## Calculated transverse speed of sound and volume per atom of crystals of four elements

The table lists the transverse speed of sound and volume per atom of 20 crystals of four elements, calculated with MACE-MPA-0 in MACE 0.3.16.

| crystal | structure | transverse speed of sound (km/s) | volume per atom (Å³) |
|---|---|---|---|
| In4Te2SeS | Pm | 1.30 | 31.3 |
| Cu6Ag6Sn3Sb | Pmm2 | 1.42 | 17.2 |
| Mn2CdSe2S | Imm2 | 1.69 | 26.4 |
| Mg2ZnHgTe4 | I-42m | 1.69 | 34.0 |
| InCuSO | Pmm2 | 1.86 | 17.8 |
| SrZrPd4Si4 | P4mm | 2.18 | 17.5 |
| Co2PtRuSi8 | P2/m | 2.31 | 14.3 |
| Na2VBiO6 | R3 | 2.33 | 12.5 |
| CoPd5Si2Ge | Pm | 2.40 | 14.2 |
| Al2Ni12BiSb | Fmm2 | 2.48 | 12.3 |
| Co2NiPdSi8 | C2/m | 2.93 | 13.8 |
| Co2Ni2RuSi10 | R3m | 2.97 | 13.5 |
| ScGaCu2O4 | R-3m | 2.98 | 12.4 |
| Sr3Ta2SnO9 | P4/mmm | 3.18 | 13.6 |
| VMoGe3As | Cm | 3.30 | 15.3 |
| ZrFe6SiGe5 | P-6m2 | 3.40 | 13.6 |
| Sc4ZnCdO8 | F-43m | 3.59 | 12.8 |
| YScAl2N4 | Pm | 3.93 | 13.1 |
| ZrTaVSi6 | P2 | 4.43 | 14.5 |
| HfTi2CN2 | P-3m1 | 4.63 | 10.5 |

Ranking the crystals by transverse speed of sound and by volume per atom gives broadly opposite orders, with a higher transverse speed of sound usually meaning a smaller volume per atom. ZrTaVSi6 departs from this tendency: its transverse speed of sound is higher than that of Na2VBiO6 (4.43 km/s against 2.33 km/s), yet its volume per atom is larger (14.5 Å³ against 12.5 Å³).

A further exception is ZrFe6SiGe5. Compared with Al2Ni12BiSb, it shows a higher transverse speed of sound (3.40 km/s versus 2.48 km/s) but a volume per atom that is larger (13.6 Å³ versus 12.3 Å³). The volume per atom ranges from 10.5 Å³ for HfTi2CN2 to 34.0 Å³ for Mg2ZnHgTe4.